**Films with (001) faces, calculated ionisation energy, surface energy, minimum direct gap and electron affinity**

The ionisation energy, surface energy, minimum direct gap and electron affinity of 10 films with (001) faces were calculated with PBE in SIESTA and are listed below.

| crystal | crystal structure | film | ionisation energy (eV) | surface energy (J/m²) | minimum direct gap (eV) | electron affinity (eV) |
|---|---|---|---|---|---|---|
| GeSnO4(001) | P2_1/c | 10.3 Å | 7.027 | 1.19 | 0.868 | 6.2 |
| AlGaS3(001) | C2/m | 20.6 Å | 6.276 | 0.59 | 1.513 | 5.0 |
| LaInO3(001) | Pnma | 8.7 Å | 5.279 | 1.13 | 2.007 | 3.4 |
| HfNF(001) | P-1 | 15.9 Å | 5.133 | 1.24 | 2.110 | 3.2 |
| SiO2(001) | rutile | 8.1 Å | 6.742 | 2.71 | 2.213 | 4.5 |
| TiO2(001) | rutile | 5.9 Å | 6.704 | 0.94 | 2.685 | 4.0 |
| SiGeO4(001) | P2_1 | 7.1 Å | 7.963 | 1.41 | 2.748 | 5.2 |
| TaAlO4(001) | P2/c | 9.9 Å | 6.657 | 1.53 | 2.898 | 3.8 |
| HfO2(001) | I4_1/amd | 10.6 Å | 5.681 | 1.27 | 3.613 | 2.2 |
| AlPO4(001) | P2_1 | 4.5 Å | 8.244 | 0.50 | 5.647 | 2.6 |

Surface energy: maximum 2.71 J/m² (SiO2(001)), minimum 0.50 J/m² (AlPO4(001)). No clear link between electron affinity and surface energy is visible here.